## Computed densities of states near the Fermi level across crystals that contain aluminium

For this exercise we computed the densities of states near the Fermi level of 14 crystals that contain aluminium with PBE+D3(BJ), using CP2K 2026.2, and collected the results in the following table. All calculations start from structures that were relaxed with PBE in a previous step. Only the mean atomic mass stands apart here, as it is obtained from the formula and not from the calculations.

```
crystal	structure	DOS within 0.2 eV of the Fermi level (states/eV per atom)	mean atomic mass (u)
SrAl4	I4/mmm	0.24	39
AlGa3Sb2N2	Pmm2	0.32	63
Al4Sn	R-3m	0.43	45
AlGaSbN	Pmm2	0.32	58
Al4Pb	R-3m	0.43	63
SrAl2Si2	P-3m1	0.11	40
Al4In	R-3m	0.44	45
AlCu2IN2	I-4m2	0.26	51
ZnAl4	R-3m	0.38	35
AlGaAsN	Pmm2	0.16	46
AlAu	P2_1/m	0.23	112
MgAl4	R-3m	0.42	26
Al2Cu	I4/mcm	0.34	39
Ba2AlSb	Amm2	0.54	106
```

A plot of the density of states near the Fermi level against the mean atomic mass would show the points scattered without a clear trend. The density of states near the Fermi level is highest for Ba2AlSb, at 0.54 states/eV per atom, and lowest for SrAl2Si2, at 0.11 states/eV per atom.